The table below lists the band gap and effective electron mass of 6 crystals that contain antimony, as calculated with BLYP in VASP 6.6.1. Prior to these calculations, the crystal structures had been relaxed with PBE.

| crystal | structure | band gap (eV) | electron mass (mₑ) |
|---|---|---|---|
| Y2BiSbO7 | Imma | 2.74 | 0.709 |
| BiSbP2O10 | P-1 | 1.36 | 1.184 |
| BiSbAsPO10 | P1 | 1.23 | 0.847 |
| BiSbAs2O10 | P-1 | 1.12 | 0.638 |
| AlB6Sb7 | R3 | 0.91 | 0.363 |
| OsSbP | Pmn2_1 | 0.37 | 0.651 |

In general, the larger the band gap, the larger the effective electron mass, with some exceptions. This does not hold for Y2BiSbO7 and BiSbP2O10. The band gap is 2.74 eV for Y2BiSbO7 and 1.36 eV for BiSbP2O10, while the effective electron mass is 0.709 mₑ and 1.184 mₑ, so the effective electron mass of Y2BiSbO7 is smaller. A distinction can be drawn between the 3 crystals that contain phosphorus, with a mean effective electron mass of 0.894 mₑ, and the rest, with 0.570 mₑ. The values of effective electron mass are bounded by those of BiSbP2O10 and AlB6Sb7, at 1.184 mₑ and 0.363 mₑ respectively. Whether every one of these crystals can be prepared is not shown by calculations of this kind, and some exist only on paper.